Here are 19 crystals that contain zirconium with their band gap, density and mean nearest-neighbour distance. These values come from WC calculations run in SIESTA. The mean atomic mass isn't a calculated result. It follows directly from the chemical formula.

| crystal | structure | band gap (eV) | mean atomic mass (u) | density (g/cm³) | mean nearest-neighbour distance (Å) |
|---|---|---|---|---|---|
| ZrPtSn2Se8 | C2/m | 0.00 | 96 | 6.189 | 2.617 |
| ZrHfSeC | R3m | 0.00 | 90 | 9.298 | 2.419 |
| ZrHfN2 | C2/m | 0.00 | 74 | 10.546 | 2.256 |
| Ba4ZrSnO8 | C2/m | 3.13 | 63 | 6.361 | 2.239 |
| ZrHf2NbN4 | I-4m2 | 0.00 | 75 | 10.905 | 2.225 |
| ZrTa2WC4 | Cmmm | 0.00 | 86 | 12.699 | 2.214 |
| ZrTiN2 | P4/mmm | 0.00 | 42 | 6.415 | 2.207 |
| Ba4ZrHf2TiO12 | P4/mmm | 2.33 | 62 | 7.324 | 2.206 |
| ZrMo2N3 | Immm | 0.00 | 54 | 8.459 | 2.163 |
| Ba2ZrTiO6 | P4mm | 2.31 | 51 | 6.143 | 2.139 |
| Zr3Hf3N8 | R-3m | 0.60 | 66 | 8.246 | 2.120 |
| ZrTiPb2O6 | R3m | 2.49 | 65 | 8.111 | 2.086 |
| ZrHf2SiO8 | Pmm2 | 1.63 | 50 | 7.938 | 1.986 |
| Zr3Si3N8 | R-3m | 0.94 | 34 | 5.085 | 1.980 |
| ZrHf2TiO8 | I-4 | 3.35 | 52 | 7.972 | 1.975 |
| ZrGeO4 | P-4m2 | 0.81 | 38 | 5.919 | 1.966 |
| ZrSiC2 | P3m1 | 0.85 | 36 | 4.452 | 1.964 |
| ZrSi5C6 | P3m1 | 0.89 | 25 | 3.688 | 1.924 |
| ZrTiO4 | I4_1/a | 3.10 | 34 | 5.259 | 1.900 |

As a rough rule, crystals with a larger mean nearest-neighbour distance here also tend to have a higher mean atomic mass, though not in every case. Compare ZrTiN2 with ZrTiPb2O6. Although ZrTiN2 has the larger mean nearest-neighbour distance, 2.207 Å against 2.086 Å, its mean atomic mass of 42 u is lower than that of ZrTiPb2O6, 65 u. With a mean nearest-neighbour distance of 2.225 Å for ZrHf2NbN4 and 2.207 Å for ZrTiN2, the two are close in that respect, yet the mean atomic mass is quite different (75 u versus 42 u).

A word of caution: this kind of calculation says nothing about whether each crystal can actually be made, and some are known only on paper.